The table lists the maximum zone-centre phonon frequency without LO shift, minimum optical phonon frequency and volume per atom of 16 crystals of space group P3m1 that contain sulfur. All values were calculated with PET-OMat-S in UPET 0.3.1.

| crystal | max. phonon at Γ, no LO shift (cm⁻¹) | min. optical phonon at Γ (cm⁻¹) | volume per atom (Å³) |
|---|---|---|---|
| Hg6Te3Se2S | 229 | 14.5 | 33.2 |
| Hg8SeS7 | 265 | 14.8 | 27.5 |
| Cd2Hg2TeS3 | 270 | 19.4 | 28.9 |
| Cd4TeSeS2 | 270 | 26.3 | 29.5 |
| CdHg4S5 | 271 | 13.0 | 26.8 |
| Cd5HgS6 | 280 | 22.5 | 26.3 |
| Mn4Hg2SeS5 | 298 | 16.9 | 24.5 |
| Zn2Cd4Se3S3 | 299 | 24.8 | 25.9 |
| Zn3Hg5SeS7 | 304 | 17.3 | 24.8 |
| Zn2HgSeS2 | 306 | 34.1 | 23.5 |
| Zn5CdSeS5 | 329 | 34.3 | 21.7 |
| Mg3HgTe3S | 348 | 21.9 | 32.0 |
| Mg2HgSeS2 | 352 | 33.6 | 25.6 |
| Mg3HgS4 | 370 | 35.3 | 24.0 |
| Be3HgSeS3 | 599 | 32.9 | 17.6 |
| CaBe2CS | 854 | 180.4 | 12.9 |

Where the maximum zone-centre phonon frequency without LO shift is higher, the volume per atom is mostly smaller. Mg3HgTe3S and Cd5HgS6 break the tendency. With 348 cm⁻¹, the maximum zone-centre phonon frequency without LO shift of Mg3HgTe3S is higher than the 280 cm⁻¹ of Cd5HgS6. Its volume per atom, 32.0 Å³, is larger than the 26.3 Å³ of Cd5HgS6.